**A computational survey of effective hole mass, mean nearest-neighbour distance, band gap and effective electron mass in crystals that contain oxygen**

This table collects PBEsol results for the effective hole mass, mean nearest-neighbour distance, band gap and effective electron mass of 12 crystals that contain oxygen. I performed the calculations with GPAW 26.7.0.

```
crystal     structure  hole mass (mₑ)  mean nearest-neighbour distance (Å)  band gap (eV)  electron mass (mₑ)
MgZn2O3          Imm2             0.7                                1.970          1.402                0.22
SiSnPb2O6         R-3             0.7                                2.013          1.426                0.34
Ca2ZnO3         P-6m2             1.9                                2.200          1.468                0.34
Zn4SiGeO8        P3m1             1.3                                1.822          1.911                0.28
SrTe2O6          Cmcm             2.3                                2.001          1.975                1.12
CaHfAl2O6      P4/mmm             0.8                                1.968          2.156                0.56
Mg2CrMoO8        Amm2             2.4                                1.754          2.584                3.08
Al2GaInO6          R3             1.9                                1.939          3.103                0.28
LaMg2SbO6         R-3             1.9                                2.046          3.505                0.44
Si6GeSnO16         C2             3.2                                1.652          3.927                0.79
LuBO3            R-3c             1.3                                1.552          4.978                0.47
Na2SO4           Cmcm             3.4                                1.732          5.067                0.52
```

As a rule, though not without exceptions, the crystals with a larger band gap are those whose mean nearest-neighbour distance is smaller. Compare LaMg2SbO6 and Zn4SiGeO8. The band gap of LaMg2SbO6 is larger (3.505 eV against 1.911 eV), but its mean nearest-neighbour distance is larger (2.046 Å against 1.822 Å), contrary to the tendency.